## Values of density of states near the Fermi level and Fermi velocity for crystals of two elements

The table lists the density of states near the Fermi level and Fermi velocity of 11 crystals of two elements, calculated with PBE in FLEUR. Structures: relaxed with rev-vdW-DF2 prior to these calculations. The mean atomic mass is fixed by the formula and does not depend on the calculations.

| crystal | structure | DOS within 0.2 eV of the Fermi level (states/eV per atom) | mean Fermi velocity (×10⁵ m/s) | mean atomic mass (u) |
|---|---|---|---|---|
| PtTe | R-3m | 0.485 | 7.750 | 161.3 |
| PtTe2 | CdI2 type | 0.422 | 5.713 | 150.1 |
| FeI2 | P-3m1 | 1.009 | 1.107 | 103.2 |
| GaTe | rock salt | 0.410 | 11.117 | 98.7 |
| TaC | R3m | 0.344 | 3.207 | 96.5 |
| WS2 | R-3m | 0.347 | 4.569 | 82.7 |
| FeBr2 | P-3m1 | 0.879 | 1.370 | 71.9 |
| FeBr2 | CdI2 type | 0.878 | 1.380 | 71.9 |
| FeCl2 | P-3m1 | 0.759 | 1.592 | 42.2 |
| FeCl2 | CdI2 type | 0.757 | 1.612 | 42.2 |
| FeCl2 | R-3m | 0.760 | 1.638 | 42.2 |

A higher Fermi velocity mostly goes with a lower density of states near the Fermi level in these crystals. An exception is PtTe: its Fermi velocity is higher than that of TaC (7.750 ×10⁵ m/s against 3.207 ×10⁵ m/s), yet its density of states near the Fermi level is higher (0.485 states/eV per atom against 0.344 states/eV per atom). Mean Fermi velocity: 8.193 ×10⁵ m/s for the 3 crystals that contain tellurium, 2.059 ×10⁵ m/s for the rest.